### Computed Poisson's ratio, lattice parameter a and elastic constant C12 of crystals with the half-Heusler structure

Here are the Poisson's ratio, lattice parameter a and elastic constant C12 for 13 crystals with the half-Heusler structure. All values were calculated with PBEsol, using Quantum ESPRESSO.

```
crystal  Poisson's ratio   a (Å)  C12 (GPa)
TiPdSi              0.33  5.8105      133.3
LiAgTe              0.35  6.5032       39.7
LiHgP               0.26  6.0607       41.9
VFeSb               0.34  5.7205      113.7
AlCuRu              0.45  5.6052      152.8
BaSrSn              0.29  8.1187       13.1
LiMgN               0.18  4.9645       19.6
ZrAlAu              0.30  6.2484       97.0
HfRuTe              0.32  6.2422      113.3
TiPdSn              0.33  6.1288      106.7
LiTlC               0.22  5.5202       29.6
ZrPtSi              0.32  6.0665      132.8
VOsSb               0.37  6.0161      154.3
```

As a rule, a higher Poisson's ratio goes with a higher elastic constant C12 in this table, with some exceptions. LiAgTe and ZrPtSi go against this. The Poisson's ratio of LiAgTe is higher (0.35 against 0.32), but its elastic constant C12 is lower than that of ZrPtSi (39.7 GPa against 132.8 GPa). VOsSb has the highest elastic constant C12 in the table, 154.3 GPa, and BaSrSn the lowest, 13.1 GPa. Taking the 4 crystals that contain lithium on their own, their elastic constant C12 averages 32.7 GPa, against 113.0 GPa for the rest.